I calculated the minimum direct gap and mean nearest-neighbour distance for 11 sheets that contain zirconium with PBE+D3(BJ), using VASP, and list the results below.

| crystal | form | minimum direct gap (eV) | mean nearest-neighbour distance (Å) |
|---|---|---|---|
| ZrHf4Se10 | single layer | 1.20 | 2.6723 |
| ZrHfSe2S2 | 3 layers | 0.51 | 2.5826 |
| ZrHfI2N2 | 2 layers | 1.90 | 2.4505 |
| ZrS2 | 4 layers | 1.60 | 2.5581 |
| ZrHfS4 | 3 layers | 1.01 | 2.5405 |
| ZrAsBr | turned 180°, As over Br | 1.32 | 2.6903 |
| ZrBrN | parallel, Br over N | 2.05 | 2.3907 |
| ZrSn3S8 | single layer | 1.26 | 2.5719 |
| ZrTeSe | 3 layers | 0.53 | 2.7521 |
| ZrHfP2Cl2 | single layer | 2.03 | 2.5623 |
| ZrHfN2Cl2 | single layer | 2.30 | 2.3267 |

As a rule, a larger mean nearest-neighbour distance goes with a smaller minimum direct gap here, with some exceptions. ZrAsBr and ZrHfS4 go against this: ZrAsBr has the larger mean nearest-neighbour distance of the two (2.6903 Å against 2.5405 Å), yet its minimum direct gap is larger (1.32 eV against 1.01 eV).